Calculated formation energy and mean nearest-neighbour distance for crystals that contain hafnium

For 9 crystals that contain hafnium, the table gives the formation energy and mean nearest-neighbour distance as calculated with rVV10 in VASP 6.6.1. The mean atomic mass does not come from the calculations. It follows from the formula.

| crystal | structure | mean atomic mass (u) | formation energy (eV/atom) | mean nearest-neighbour distance (Å) |
|---|---|---|---|---|
| HfSiGe2 | P-4m2 | 87.96 | 0.3789 | 2.5179 |
| HfMoTe4 | Pm | 130.81 | -0.4022 | 2.8404 |
| Hf3Te5Se | R3 | 139.16 | -0.8398 | 2.8237 |
| HfVSe4 | P-3m1 | 90.89 | -0.9146 | 2.6262 |
| HfSnSe2S2 | P3m1 | 86.54 | -0.9307 | 2.6493 |
| HfSnSeS3 | P3m1 | 78.73 | -0.9863 | 2.6179 |
| HfVSe2S2 | P3m1 | 75.25 | -1.0893 | 2.5549 |
| HfVS4 | P-3m1 | 59.61 | -1.2753 | 2.4848 |
| HfMoN2F2 | P-4m2 | 56.74 | -1.7006 | 2.1850 |

On the whole, the crystals with the higher mean atomic mass also have the larger mean nearest-neighbour distance. HfSiGe2 and HfSnSeS3 break the tendency. The mean atomic mass is higher for HfSiGe2 (87.96 u, against 78.73 u), while the mean nearest-neighbour distance is smaller for HfSiGe2 (2.5179 Å, against 2.6179 Å). HfMoTe4 has the largest mean nearest-neighbour distance in the table, 2.8404 Å, and HfMoN2F2 has the smallest mean nearest-neighbour distance, 2.1850 Å.